### Calculated density and mean nearest-neighbour distance of crystals of three elements

In the table, 19 crystals of three elements are listed together with their density and mean nearest-neighbour distance, obtained from LDA calculations performed in CP2K 2026.2.

| crystal | structure | density (g/cm³) | mean nearest-neighbour distance (Å) |
|---|---|---|---|
| P3H5O10 | P-1 | 2.73 | 1.257 |
| Si6GeC5 | P31m | 3.64 | 1.920 |
| Mg5ZnO6 | Cmmm | 4.21 | 2.096 |
| Al3GaO6 | R-3 | 4.50 | 1.849 |
| NiSb2F12 | P-1 | 4.92 | 1.910 |
| AlB2Sb3 | P-6m2 | 5.28 | 2.224 |
| AlCoO3 | R-3 | 5.38 | 1.846 |
| In5As4P | R3m | 5.55 | 2.590 |
| Ga3In2As5 | Imm2 | 5.56 | 2.471 |
| GaInAs2 | R3m | 5.57 | 2.482 |
| AlSbO3 | R3m | 5.98 | 1.892 |
| In2PTe | Imma | 6.32 | 2.751 |
| ScIn3O6 | Cm | 6.41 | 2.058 |
| GaIn2N3 | Imm2 | 6.84 | 2.010 |
| LaInO3 | Pnma | 7.29 | 2.195 |
| Hg2SeS | P-4m2 | 8.05 | 2.559 |
| Hg2TeSe | P-4m2 | 8.15 | 2.691 |
| Ni2CuSn | F-43m | 9.95 | 2.533 |
| Tl2BiSb | P4/mmm | 10.71 | 3.308 |

The densities range from 2.73 g/cm³ for P3H5O10 to 10.71 g/cm³ for Tl2BiSb. In general, the density is higher where the mean nearest-neighbour distance is larger. A counterexample is In5As4P, whose mean nearest-neighbour distance (2.590 Å) is larger than that of GaIn2N3 (2.010 Å) but whose density (5.55 g/cm³) is lower than the value for GaIn2N3 (6.84 g/cm³).